Calculations with PBEsol in GPAW give the densities of states near the Fermi level shown here. The set holds 11 crystals that contain tin. Before these calculations, the crystal structures had been relaxed with another method, PBE. The calculations do not give the mean atomic mass. It follows directly from the formula.

| crystal | structure | mean atomic mass (u) | DOS within 0.2 eV of the Fermi level (states/eV per atom) |
|---|---|---|---|
| GeSnPbC | P3m1 | 102.64 | 0.311 |
| CuAuSn2 | Imm2 | 124.48 | 0.338 |
| Si3Ge2Sn | P3m1 | 58.04 | 0.066 |
| Ge2Sn3 | P4/mbm | 100.28 | 0.483 |
| Pd4SiSn3 | R3 | 101.24 | 0.430 |
| SnBi | Cmce | 163.84 | 0.557 |
| GeSn2C | R3m | 80.52 | 0.188 |
| AuSn2SbTe5 | P3m1 | 132.68 | 0.613 |
| Ag2AuSn | Amm2 | 132.85 | 0.286 |
| Mn5NiGeSn | Amm2 | 65.59 | 0.864 |
| GeSn2C | Pmm2 | 80.52 | 0.419 |

Density of states near the Fermi level spans from 0.066 states/eV per atom for Si3Ge2Sn to 0.864 states/eV per atom for Mn5NiGeSn. So Mn5NiGeSn has the highest density of states near the Fermi level and Si3Ge2Sn the lowest density of states near the Fermi level. Mean atomic mass and density of states near the Fermi level do not follow each other in any clear way in this set.